**Crystals of space group Pmmm and their calculated maximum atomic spin moments**

The maximum atomic spin moments of the 11 crystals of space group Pmmm in the following table are calculated values, obtained with PBE as implemented in the unnamed code. Unlike the other columns, the mean atomic mass is derived from the formula rather than calculated.

```
crystal        max. spin moment of an atom (μB)  mean atomic mass (u)
Fe3Co4Pt5                                  3.08                 114.9
Fe3CoNi2                                   2.65                  57.3
CoNiPdPt                                   2.02                 104.8
TiV3O8                                     0.86                  27.4
FeCoNi2Pd2Pt2                              3.20                 104.4
VMnB4                                      1.73                  24.9
Fe2PdPt                                    2.99                 103.3
FeNiPdPt                                   3.22                 104.0
MnCrB4                                     1.85                  25.0
Fe3Co4Ni5                                  2.78                  58.1
Fe3Co4Pd5                                  3.11                  77.9
```

The mean atomic mass and the maximum atomic spin moment tend to rise together: where the mean atomic mass is higher, the maximum atomic spin moment is mostly larger too. This is not without exceptions. CoNiPdPt, whose mean atomic mass of 104.8 u is higher than that of Fe3Co4Pd5 (77.9 u), has a maximum atomic spin moment of 2.02 μB, which is smaller than the 3.11 μB of Fe3Co4Pd5. A mean maximum atomic spin moment of 3.00 μB is found for the 7 crystals that contain iron, against 1.61 μB for all other entries. It should be kept in mind that calculations like these leave open whether all of the crystals can be made, as some exist only on paper.